For 7 crystals that contain magnesium, the table shows the mean nearest-neighbour distance and band gap. These were obtained from PBEsol calculations in VASP. The mean atomic mass in the table was not calculated. It is taken from the formula. Band gaps calculated with PBEsol are usually smaller than measured ones.

| crystal | mean nearest-neighbour distance (Å) | band gap (eV) | mean atomic mass (u) |
|---|---|---|---|
| Mg4Cd4Te5Se3 (Pm) | 2.68 | 1.087 | 88.86 |
| Mg2PbSe2S (P-3m1) | 2.75 | 0.943 | 74.30 |
| BaMgHfTiO6 (Pmmm) | 2.13 | 2.159 | 48.40 |
| Mg3ZnSe2S2 (Fmm2) | 2.42 | 2.375 | 45.04 |
| Mg8Se5S3 (R3m) | 2.50 | 2.538 | 42.84 |
| LiMgAs (half-Heusler) | 2.66 | 1.252 | 35.39 |
| Mg3Sc (Cu3Au type) | 3.17 | 0.000 | 29.47 |

As a tendency, the mean nearest-neighbour distance is smaller in crystals whose band gap is larger. This does not hold for every pair. Compare Mg8Se5S3 with BaMgHfTiO6. The band gap is larger for Mg8Se5S3 (2.538 eV) than for BaMgHfTiO6 (2.159 eV). Still, the mean nearest-neighbour distance of Mg8Se5S3 is larger, at 2.50 Å against 2.13 Å. The band gap averages 1.952 eV over the 3 crystals that contain sulfur. Over the rest it averages 1.124 eV. The band gap of Mg8Se5S3 is 2.538 eV, the largest in the table. The band gap of Mg3Sc is 0.000 eV, the smallest.